Calculations with r2SCAN in VASP provided the density of states near the Fermi level and net spin moment per atom of the 16 crystals that contain manganese in the table. The calculations used crystal structures that had been relaxed with PBEsol. Mean atomic masses were computed from the formula of each crystal and are not results of the calculations.

```
crystal       structure  mean atomic mass (u)  DOS within 0.2 eV of the Fermi level (states/eV per atom)  net moment per atom (μB)
MnO            P4_2/mmc                  35.5                                                       0.45                      1.78
MnMoB2            I-4m2                  43.1                                                       0.33                      0.48
TaMnB4              R3m                  46.5                                                       0.25                      0.34
Mn6SiSnC2        P4/mmm                  50.0                                                       0.79                      1.52
MnFe2            I4/mmm                  55.5                                                       1.16                      2.59
MnFe2              Fmmm                  55.5                                                       0.77                      1.82
MnCoNi2            C2/m                  57.8                                                       0.86                      1.61
LaMn2Si2         I4/mmm                  61.0                                                       0.58                      0.82
MnZn3        Cu3Au type                  62.8                                                       0.46                      0.77
Mn2Co3Pd           P3m1                  65.5                                                       0.89                      1.60
Mn3Sn          P6_3/mmc                  70.9                                                       0.91                      2.08
MnNi2Sn         Heusler                  72.8                                                       0.50                      1.10
NbMnAs2           P-3m1                  74.4                                                       0.73                      0.74
Mn2Ni4PdPt         Pmmm                  80.8                                                       0.50                      1.35
MnW2B2           P4/mbm                  88.8                                                       0.33                      0.49
MnFe2Ni2Pt3        Cmmm                 108.7                                                       0.62                      1.64
```

In general, the density of states near the Fermi level is higher where the net spin moment per atom is larger. Although the net spin moment per atom of MnO (1.78 μB) is larger than that of NbMnAs2 (0.74 μB), the density of states near the Fermi level of MnO (0.45 states/eV per atom) is lower than that of NbMnAs2 (0.73 states/eV per atom). The same deviation occurs for MnFe2 (Fmmm) relative to Mn2Co3Pd. The larger net spin moment per atom belongs to MnFe2 (Fmmm) (1.82 μB vs. 1.60 μB), but its density of states near the Fermi level is lower (0.77 states/eV per atom vs. 0.89 states/eV per atom). The mean density of states near the Fermi level is 0.30 states/eV per atom over the 3 entries that contain boron and 0.71 states/eV per atom over all other entries. Of the crystals in the table, MnFe2 (I4/mmm) has the highest density of states near the Fermi level (1.16 states/eV per atom) and TaMnB4 the lowest density of states near the Fermi level (0.25 states/eV per atom).